**A table of minimum direct gap and effective electron mass for crystals of four elements**

In this example we look at 7 crystals of four elements. For each of them the table gives the minimum direct gap and effective electron mass, all calculated with mBJ using VASP. It is important to know that the atomic positions and cell shapes came from an earlier relaxation with LDA.

```
crystal            minimum direct gap (eV)  electron mass (mₑ)
SiGePb2O8 (C2/m)                      1.16               0.202
Li2TaSbO6 (R3)                        4.87               0.707
Li2HfMoO6 (R-3)                       3.21               0.925
SrCaHf2O6 (I-42m)                     5.85               0.948
Y2Sc4InN7 (Cm)                        1.85               0.409
ZrTiGe2O6 (I4mm)                      3.25               0.444
TiSnPb2O6 (I4/m)                      2.97               0.503
```

There is a clear trend between the effective electron mass and the minimum direct gap. On the whole, the crystals with a larger effective electron mass also show a larger minimum direct gap. The comparison of Li2HfMoO6 with Li2TaSbO6 goes against the trend. Although Li2HfMoO6 has the larger effective electron mass of the two, 0.925 mₑ rather than 0.707 mₑ, its minimum direct gap is smaller: 3.21 eV against 4.87 eV. If we sort the table by effective electron mass, SrCaHf2O6 comes out on top with 0.948 mₑ, and SiGePb2O8 sits at the bottom with 0.202 mₑ.